For 7 lithium-doped crystals, we calculated the density of states near the Fermi level, substitution energy and distance to the site's neighbours with PBE, using VASP, and collect the results in the following table.

```
crystal  crystal structure                                                               defect  DOS within 0.4 eV of the Fermi level (states/eV per atom)  substitution energy (eV)  mean distance to neighbours (Å)
CuO               P4_2/mmc                                           Li-doped, cell of 32 atoms                                                       0.54                    −2.130                            2.034
CaCu2O3               Pmmn                                           Li-doped, cell of 24 atoms                                                       0.27                    −2.118                            2.083
Ni2AgSn            Heusler                                           Li-doped, cell of 32 atoms                                                       0.56                    −0.738                            2.705
Al5CuW2               Cmmm  Li-doped, +1.6% biaxial strain in the (110) plane, cell of 32 atoms                                                       0.19                     0.211                            2.741
ZnAg2               I4/mmm                                           Li-doped, cell of 27 atoms                                                       0.26                    −0.534                            2.826
Mg7Ti                P-6m2                                           Li-doped, cell of 24 atoms                                                       0.70                     0.092                            3.126
LaZn             CsCl type                                           Li-doped, cell of 32 atoms                                                       1.01                     0.679                            3.334
```

Looking down the table, one sees that the distance to the site's neighbours mostly follows the substitution energy: crystals with a higher substitution energy usually have a larger distance to the site's neighbours. Li-doped Al5CuW2 is an exception to this trend: its substitution energy is higher than that of Li-doped ZnAg2 (0.211 eV against −0.534 eV), yet its distance to the site's neighbours is smaller (2.741 Å against 2.826 Å). Averaged over the 3 crystals that contain copper, the distance to the site's neighbours is 2.286 Å. For the others, the mean is 2.998 Å. The defects are neutral, and their energies refer to atoms exchanged with the pure elements.